Crystals that contain sulfur and their calculated Poisson's ratio, longitudinal speed of sound and elastic constant C11

The following values are calculated, not measured: Poisson's ratio, longitudinal speed of sound and elastic constant C11 for 16 crystals that contain sulfur, obtained with PET-OMat-S in UPET.

| crystal | structure | Poisson's ratio | longitudinal speed of sound (km/s) | C11 (GPa) |
|---|---|---|---|---|
| ZrSnS4 | P-4m2 | 0.24 | 4.2 | 79.1 |
| Ca3SeS2 | P-6m2 | 0.25 | 5.7 | 94.4 |
| ZnBeS2 | P-4m2 | 0.26 | 6.5 | 146.7 |
| Be4CdSe3S2 | I-4m2 | 0.26 | 5.6 | 135.0 |
| Rb4MoS4 | P-43m | 0.26 | 2.7 | 24.2 |
| MgBe3SeS3 | R3m | 0.27 | 6.8 | 133.5 |
| GaCo4AuS8 | F-43m | 0.29 | 5.7 | 169.9 |
| ZnSn3S4 | Pm-3m | 0.30 | 4.3 | 122.7 |
| BeHgS2 | R3m | 0.31 | 4.2 | 86.2 |
| Cu4SeC4S3N4 | R3m | 0.33 | 4.8 | 54.9 |
| LiAg2PS4 | I-42m | 0.35 | 4.1 | 54.9 |
| Mg5Hg3Se4S4 | R3m | 0.35 | 3.9 | 72.7 |
| CuHgSeS | P3m1 | 0.39 | 3.3 | 71.9 |
| PdS | P4_2/mmc | 0.40 | 4.5 | 127.2 |
| AlS | rock salt | 0.40 | 6.4 | 146.6 |
| ZnPbS2 | R-3m | 0.42 | 3.4 | 76.6 |

On the whole, the elastic constant C11 follows the longitudinal speed of sound: where the longitudinal speed of sound is higher, the elastic constant C11 is usually higher too. An exception is MgBe3SeS3: its longitudinal speed of sound (6.8 km/s) is higher than that of GaCo4AuS8 (5.7 km/s), yet its elastic constant C11 (133.5 GPa) is lower than that of GaCo4AuS8 (169.9 GPa). Likewise, Cu4SeC4S3N4 has a higher longitudinal speed of sound than ZrSnS4 (4.8 km/s compared with 4.2 km/s), while the elastic constant C11 of Cu4SeC4S3N4, 54.9 GPa, is lower than the 79.1 GPa found for ZrSnS4. The highest longitudinal speed of sound in the table belongs to MgBe3SeS3 (6.8 km/s), and the lowest to Rb4MoS4 (2.7 km/s).